### Surface energy, ionisation energy and electron affinity of films that contain indium: calculated values

Scope: 18 films that contain indium. Quantities: surface energy, ionisation energy and electron affinity. Method: PBEsol, run in GPAW.

```
crystal,crystal structure,film,surface energy (J/m²),ionisation energy (eV),electron affinity (eV)
In2O3(0001),R-3c,7.2 Å,1.129,6.78,5.15
TaInO4(001),P2/c,7.8 Å,1.482,6.63,3.99
AlInO3(11-20),R3m,11.4 Å,1.399,6.52,4.84
ScAl2InO6(10-10),P-3m1,5.6 Å,1.029,6.42,4.02
GaInSeS(100),Pmn2_1,3.9 Å,0.230,5.61,4.50
Al2InAsP2(11-20),P3m1,8.0 Å,0.779,5.50,4.24
AlGaInP3(11-20),P3m1,5.9 Å,0.890,5.44,4.93
In3As2N(100),Imm2,8.1 Å,0.564,5.09,4.33
Ga5InAs6(010),Cm,6.1 Å,0.700,5.07,4.87
ScAlIn2As4(11-20),P3m1,10.6 Å,0.583,5.05,3.91
GaIn3Sb2As2(010),Cm,4.4 Å,0.423,4.97,3.74
Ga3InSbAs3(010),Cm,8.3 Å,0.550,4.92,4.00
Ga2In3Sb5(100),C2,10.1 Å,0.612,4.84,4.06
In3SbAsP(100),Imm2,6.5 Å,0.568,4.69,4.62
AlIn2Sb3(100),I-4m2,6.8 Å,0.533,4.68,4.66
GaIn2Sb3(010),Imm2,20.3 Å,0.479,4.45,4.23
InBSb2(11-20),P3m1,8.1 Å,0.200,4.45,4.35
InBAs2(11-20),R3m,5.7 Å,0.198,4.29,3.87
```

The extremes of surface energy are 1.482 J/m² for TaInO4(001) and 0.198 J/m² for InBAs2(11-20). Crystals with a higher ionisation energy mostly have a higher surface energy as well. GaInSeS(100) departs from the tendency relative to Ga2In3Sb5(100): a higher ionisation energy (5.61 eV against 4.84 eV) with a lower surface energy (0.230 J/m² against 0.612 J/m²). For the 4 crystals that contain oxygen, the mean surface energy is 1.260 J/m², compared with 0.522 J/m² for the others.